# Formation energy, bulk modulus, Young's modulus and density of crystals of space group Imma

SevenNet-0 calculations in SevenNet gave the formation energy, bulk modulus, Young's modulus and density listed here for 8 crystals of space group Imma.

| crystal | formation energy (eV/atom) | bulk modulus (GPa) | Young's modulus (GPa) | density (g/cm³) |
|---|---|---|---|---|
| CaTa2SnO7 | -2.67 | 146.4 | 202.9 | 6.99 |
| ZnCdGeO4 | -1.37 | 131.6 | 131.2 | 6.09 |
| ZnGeSnO4 | -1.26 | 116.9 | 99.8 | 5.68 |
| SrCuPt | -0.52 | 94.7 | 81.2 | 9.81 |
| PtSnS4 | -0.33 | 27.9 | 37.4 | 5.27 |
| SrPtRu | -0.28 | 133.5 | 111.5 | 10.67 |
| HfMnW | -0.25 | 164.5 | 105.0 | 14.01 |
| HfTaW | -0.10 | 190.3 | 107.2 | 15.54 |

Formation energy and density mostly rise together: a higher formation energy usually means a higher density. Compare PtSnS4 and CaTa2SnO7: the formation energy of PtSnS4 is higher (-0.33 eV/atom against -2.67 eV/atom), but its density is lower (5.27 g/cm³ against 6.99 g/cm³). HfTaW tops the table in formation energy with -0.10 eV/atom, while CaTa2SnO7 is at the bottom with -2.67 eV/atom.